The table below lists the band gap, ionisation energy and electron affinity of 8 films that contain silicon, all calculated with PBEsol in the unnamed code.

| crystal | crystal structure | film | band gap (eV) | ionisation energy (eV) | electron affinity (eV) |
|---|---|---|---|---|---|
| TiWSi2Ge2(110) | F222 | 4.1 Å | 0.0 | 4.4 | 4.33 |
| Sr2HfSiO6(110) | Fm-3m | 5.5 Å | 1.6 | 4.8 | 3.21 |
| WSiC2(11-20) | P3m1 | 4.6 Å | 0.2 | 4.9 | 4.69 |
| Si2Ge3Sn(11-20) | P3m1 | 4.0 Å, H-capped | 1.9 | 5.0 | 3.00 |
| SiGe(10-10) | R-3m | 3.4 Å, H-capped | 2.2 | 5.2 | 2.94 |
| SnSiO4(100) | I-4 | 13.1 Å | 2.5 | 8.1 | 5.53 |
| SiO2(0001) | – | 13 Å, O at the surface | 3.8 | 8.4 | 4.61 |
| SiGeO4(110) | I4_1md | 8.6 Å | 3.0 | 8.4 | 5.42 |

As a rule, though not in every case, the crystals with a larger band gap are also those with a higher ionisation energy. Sr2HfSiO6(110) and WSiC2(11-20) go against this tendency: with a band gap of 1.6 eV, Sr2HfSiO6(110) exceeds WSiC2(11-20) (0.2 eV) in this respect, yet its ionisation energy, 4.8 eV, is lower than that of WSiC2(11-20), 4.9 eV. The 4 crystals that contain oxygen have a mean band gap of 2.7 eV, compared with 1.1 eV for the others. The largest band gap in the table belongs to SiO2(0001), at 3.8 eV, while TiWSi2Ge2(110) has the smallest, at 0.0 eV.